For 10 crystals of two elements, the densities of states near the Fermi level were calculated with LAK using VASP 6.6.1, and the results are collected below. Each crystal structure had first been relaxed with PBEsol, and these calculations build on that. Unlike the other columns, the mean atomic mass is not computed but simply read off from the formula.

| crystal | structure | mean atomic mass (u) | DOS within 0.2 eV of the Fermi level (states/eV per atom) |
|---|---|---|---|
| PtPb4 | P4/nbm | 204.8 | 0.466 |
| PtGe | P2_13 | 133.9 | 0.300 |
| Ag2I3 | R-3c | 119.3 | 0.987 |
| Ag3Sb | P-6m2 | 111.3 | 0.310 |
| Nb4Te3 | R-3m | 107.8 | 0.976 |
| NbMo4 | R-3m | 95.3 | 0.738 |
| MoAs2 | I4/mmm | 81.9 | 0.650 |
| WO2 | P4_2/mnm | 71.9 | 0.256 |
| MoP | P6_3/mmc | 63.5 | 0.380 |
| ZrP2 | P6/mmm | 51.1 | 0.513 |

No clear link between the mean atomic mass and the density of states near the Fermi level shows up in these results.